## Computed mean nearest-neighbour distance and band gap of films with (001) faces that contain oxygen

The following data cover 19 films with (001) faces that contain oxygen. For each, the table gives the mean nearest-neighbour distance and band gap, calculated with PBEsol in Quantum ESPRESSO.

| crystal | crystal structure | film | mean nearest-neighbour distance (Å) | band gap (eV) |
|---|---|---|---|---|
| LiFeO2(001) | I4_1/amd | 6.1 Å | 1.994 | 0.0 |
| RuO2(001) | rutile | 7.7 Å | 1.881 | 0.0 |
| Sr2CrO4(001) | I4/mmm | 18.8 Å | 2.083 | 0.0 |
| SbO2(001) | C2/c | 3.9 Å | 1.942 | 0.0 |
| Hf2N2O(001) | C2/c | 4.8 Å | 1.974 | 0.5 |
| Ca3Mo3Se4O8(001) | – | 8 Å, Se at the surface | 1.994 | 1.0 |
| ZrGeSO3(001) | – | 10 Å, S at the surface | 1.915 | 1.1 |
| ZrSO(001) | P2_13 | 8.5 Å | 2.156 | 2.0 |
| BiVO4(001) | I4_1/a | 8.7 Å | 1.823 | 2.0 |
| La2CdSnO6(001) | P2_1/c | 6.0 Å | 2.107 | 2.1 |
| TiO2(001) | – | 14 Å, O at the surface | 1.833 | 2.7 |
| ZrTiO4(001) | P2/c | 5.1 Å | 1.937 | 2.7 |
| ZnSiO3(001) | C2/m | 16.6 Å | 1.768 | 2.8 |
| Sc2SnO5(001) | Cmcm | 15.7 Å | 2.001 | 3.4 |
| ZrHfO4(001) | P2_1/c | 8.0 Å | 2.012 | 3.4 |
| HfO2(001) | I4_1/amd | 10.5 Å | 2.057 | 3.7 |
| MgZr2O5(001) | Cmcm | 10.4 Å | 1.968 | 3.8 |
| LaTaO4(001) | P2_1/c | 7.6 Å | 1.978 | 4.1 |
| BeO(001) | P4_2/mnm | 13.4 Å | 1.595 | 5.5 |

A similar mean nearest-neighbour distance does not guarantee a similar band gap. For LiFeO2(001) and Sc2SnO5(001) the mean nearest-neighbour distance is 1.994 Å and 2.001 Å, while the band gap is 0.0 eV and 3.4 eV. No clear connection between the mean nearest-neighbour distance and the band gap can be seen in these data.